### Crystals that contain arsenic, calculated bulk modulus, density, Poisson's ratio and Debye temperature

We calculated the bulk modulus, density, Poisson's ratio and Debye temperature of 14 crystals that contain arsenic with PET-OMAD-S, using UPET. The results are collected in the table.

| crystal | structure | bulk modulus (GPa) | density (g/cm³) | Poisson's ratio | elastic Debye temperature (K) |
|---|---|---|---|---|---|
| PdPt3As8 | R-3 | 135.62 | 10.0 | 0.28 | 340 |
| Ag3As | Cu3Au type | 104.56 | 9.7 | 0.38 | 221 |
| NiAsSe | P2_13 | 111.90 | 7.3 | 0.29 | 363 |
| CaFe2As2 | I4/mmm | 95.65 | 6.3 | 0.23 | 411 |
| Ag6AsPTe8 | Pm | 41.34 | 6.2 | 0.38 | 140 |
| Sr3Zn6Sb2As4 | C2/m | 54.25 | 5.7 | 0.29 | 254 |
| SrZnAsF | P4/nmm | 56.61 | 5.5 | 0.27 | 297 |
| AlGa4Sb4As | Cm | 50.82 | 5.3 | 0.26 | 259 |
| In3AsP2 | I-4m2 | 61.40 | 5.1 | 0.30 | 268 |
| Ga3As2P | Imm2 | 69.10 | 5.0 | 0.26 | 333 |
| Al2Ga2InAs5 | R3m | 62.21 | 4.7 | 0.28 | 302 |
| Al3GaSb2AsP | Pm | 60.77 | 4.2 | 0.28 | 314 |
| Al4SbAs2N | Pmm2 | 78.86 | 4.1 | 0.32 | 341 |
| SrAs2S6 | P-31m | 49.08 | 3.4 | 0.35 | 260 |

In most cases, the crystals with the higher Debye temperature also showed the higher bulk modulus. An exception to this was found in Al3GaSb2AsP compared with Ag3As: 314 K against 221 K for the Debye temperature, which is higher for Al3GaSb2AsP, but 60.77 GPa against 104.56 GPa for the bulk modulus, which is lower for Al3GaSb2AsP. At the top of the range for bulk modulus was PdPt3As8 with 135.62 GPa. At the bottom was Ag6AsPTe8 with 41.34 GPa. PdPt3As8 and Al4SbAs2N had nearly the same Debye temperature (340 K and 341 K) but clearly different bulk moduli (135.62 GPa and 78.86 GPa). Calculations of this kind do not show whether all of these crystals can be made, and some of them exist only on paper.